The table that follows gathers 13 crystals of space group P3m1 that contain germanium together with their maximum zone-centre phonon frequency without LO shift and lattice parameter a. The values are not measured but calculated, with PET-MAD-S 1.6 as implemented in UPET 0.3.1.

| crystal | max. phonon at Γ, no LO shift (cm⁻¹) | a (Å) |
|---|---|---|
| SiGe3Sn2 | 367 | 4.200 |
| Ge2SnTe2Se | 184 | 4.176 |
| Si4Ge5Sn3 | 436 | 4.101 |
| GePb2C | 447 | 4.064 |
| Ge11Sn | 284 | 4.062 |
| Si6Ge9Sn | 471 | 3.975 |
| Si5Ge3 | 485 | 3.888 |
| Si7Ge | 500 | 3.850 |
| Ge2SnPb4C3 | 544 | 3.619 |
| Zr2GeSn | 276 | 3.523 |
| Hf5Ge3PbC3 | 678 | 3.476 |
| Ti4Ge2SnC3 | 716 | 3.401 |
| GeSiC2 | 859 | 3.156 |

On the whole, crystals with a larger lattice parameter a have a lower maximum zone-centre phonon frequency without LO shift, although there are exceptions. I note an exception in GePb2C and Zr2GeSn. Although GePb2C has a larger lattice parameter a (4.064 Å) than Zr2GeSn (3.523 Å), its maximum zone-centre phonon frequency without LO shift of 447 cm⁻¹ is higher than the 276 cm⁻¹ found for Zr2GeSn. I have separated the 5 crystals that contain carbon from the rest. Their mean maximum zone-centre phonon frequency without LO shift is 649 cm⁻¹, against 375 cm⁻¹ for the others.

These results do not tell us which of the crystals can be made in practice. Several of them exist only as calculated structures.